UPET calculations with PET-OMat-S give the shear modulus, density and bulk modulus of the 16 crystals that contain tungsten listed here.

| crystal | structure | shear modulus (GPa) | density (g/cm³) | bulk modulus (GPa) |
|---|---|---|---|---|
| Mg2WMoO8 | C2 | 32 | 4.705 | 42 |
| TaAl10W | P312 | 90 | 5.546 | 112 |
| TcWO6 | P4/mmm | 121 | 5.665 | 211 |
| WPO5 | P4/nmm | 82 | 5.781 | 168 |
| WSeO2 | P4/mmm | 88 | 6.558 | 150 |
| MnWB8 | P2/m | 204 | 6.797 | 238 |
| IrRuW2O10 | Cm | 86 | 7.208 | 187 |
| TiTaW2Si4 | Pmm2 | 62 | 9.638 | 179 |
| CdW6SnSe6 | P-6 | 21 | 9.863 | 43 |
| Ir2RuWO8 | P2/m | 97 | 9.877 | 255 |
| WMo2N3 | P6_3/mmc | 219 | 11.450 | 349 |
| TiTaWC3 | I4mm | 176 | 11.645 | 317 |
| AlW3Mo2N6 | Cm | 201 | 11.817 | 329 |
| Hf2WC3 | I4/mmm | 178 | 13.600 | 259 |
| Ta5NbW6 | Cm | 71 | 17.002 | 233 |
| CrW7 | C2/m | 134 | 17.728 | 283 |

A higher shear modulus tends to go with a higher bulk modulus. TaAl10W and Ta5NbW6 run against this trend. The shear modulus of TaAl10W is higher (90 GPa against 71 GPa), but its bulk modulus is lower (112 GPa against 233 GPa). The bulk modulus is highest for WMo2N3, at 349 GPa, and lowest for Mg2WMoO8, at 42 GPa.